## Current results on band gap and lattice parameter c for crystals of space group I4_1/amd that contain selenium

The table below lists the band gap and lattice parameter c I have calculated so far for 6 crystals of space group I4_1/amd that contain selenium, using r2SCAN in VASP 6.6.1. The column of mean atomic mass is derived from the formula of each crystal rather than calculated.

```
crystal  band gap (eV)  c (Å)  mean atomic mass (u)
TiSe2            0.000  10.68                 68.60
InAgSe2          0.000  11.48                 95.16
LiSbSe2          0.000  11.47                 71.66
ZrSe2            0.224  11.37                 83.06
LuVSe4           0.493   7.55                 90.30
HfTiSe4          1.063   7.92                 90.37
```

As far as I can see, the lattice parameter c tends to run against the band gap: where the band gap is larger, the lattice parameter c is usually smaller. The trend does not hold for ZrSe2 and TiSe2. Although the band gap of ZrSe2 is larger (0.224 eV compared with 0.000 eV), its lattice parameter c of 11.37 Å is larger than the 10.68 Å of TiSe2.